## Computed density of states near the Fermi level and work function for films with (001) faces that contain copper

This table gives calculated density of states near the Fermi level and work function for 9 films with (001) faces that contain copper. The calculations used PBEsol and were run in VASP 6.6.1. The structures come from an earlier relaxation with PBE.

| crystal | crystal structure | film | DOS within 0.2 eV of the Fermi level (states/eV per atom) | work function (eV) |
|---|---|---|---|---|
| AlCu3(001) | Pmmn | 13.7 Å | 0.3 | 4.50 |
| Sc3Cu2Ag4(001) | – | 14 Å, Cu at the surface | 0.8 | 4.69 |
| NiCu2Sn(001) | Cmcm | 8.6 Å | 0.5 | 4.68 |
| Al2Cu2Pt(001) | C2/m | 8.9 Å | 0.3 | 3.87 |
| Fe2CuAuSb2(001) | – | 8 Å, Sb at the surface | 1.2 | 4.23 |
| CuAgSn(001) | I4/mmm | 19.2 Å | 0.3 | 4.44 |
| Fe2CuAuBi2(001) | – | 8 Å, Bi at the surface | 1.1 | 3.90 |
| TiCu(001) | P4/nmm | 11.9 Å | 1.2 | 4.20 |
| Fe2CuAuP2(001) | – | 8 Å, P at the surface | 1.2 | 4.39 |

There is no obvious link between the density of states near the Fermi level and the work function here.